**Surface energy, work function and density of states near the Fermi level of films with (0001) faces**

Below, 7 films with (0001) faces are listed together with their surface energy, work function and density of states near the Fermi level. All values were obtained from calculations with PBEsol in SIESTA 5.4.2.

```
crystal        crystal structure    film  surface energy (J/m²)  work function (eV)  DOS within 0.2 eV of the Fermi level (states/eV per atom)
Re(0001)                     hcp  11.1 Å                   3.33                4.63                                                      0.844
Ru(0001)                     hcp  10.6 Å                   3.19                4.88                                                      1.141
Ni(0001)                     hcp  22.1 Å                   2.65                4.94                                                      1.982
Ti(0001)                     hcp   4.6 Å                   2.18                3.82                                                      1.960
HfCu2P2(0001)              P-3m1  12.2 Å                   1.00                4.50                                                      0.167
Mg3Sn(0001)             P6_3/mmc  10.3 Å                   0.60                3.37                                                      0.350
Cd(0001)                     hcp  22.6 Å                   0.51                3.71                                                      0.221
```

A general tendency is observed for the surface energy and the work function to rise together. An exception is formed by Re(0001) and Ni(0001): Re(0001) has the higher surface energy (3.33 J/m² against 2.65 J/m²), yet its work function is smaller (4.63 eV against 4.94 eV).